Calculated band gap, volume per atom, lattice parameter c and formation energy across crystals of space group R-3 that contain oxygen

Calculations with optB88-vdW in SIESTA supply the band gap, volume per atom, lattice parameter c and formation energy of the 10 crystals of space group R-3 that contain oxygen gathered in the following table.

```
crystal,band gap (eV),volume per atom (Å³),c (Å),formation energy (eV/atom)
CdTiO3,2.97,12.14,14.969,-2.635
MgGeO3,3.27,10.22,13.881,-2.326
TiZnO3,3.12,10.57,13.961,-2.771
La2ScAlO6,4.26,12.27,13.505,-3.782
ZnGeO3,1.98,10.32,13.916,-1.716
ZnSiO3,3.80,9.29,13.859,-2.379
NaBiO3,0.79,15.13,15.890,-1.272
AgBiO3,0.00,15.21,15.368,-0.688
LiBiO3,0.70,13.06,14.441,-1.299
Ba2LaRuO6,0.18,15.96,14.716,-2.788
```

With 4.26 eV, La2ScAlO6 has the largest band gap in the table, and AgBiO3 has the smallest, at 0.00 eV. As a rule, the lattice parameter c tends to be smaller where the band gap is larger. Against this tendency, CdTiO3 has a larger band gap than LiBiO3 (2.97 eV against 0.70 eV) but a larger lattice parameter c (14.969 Å against 14.441 Å).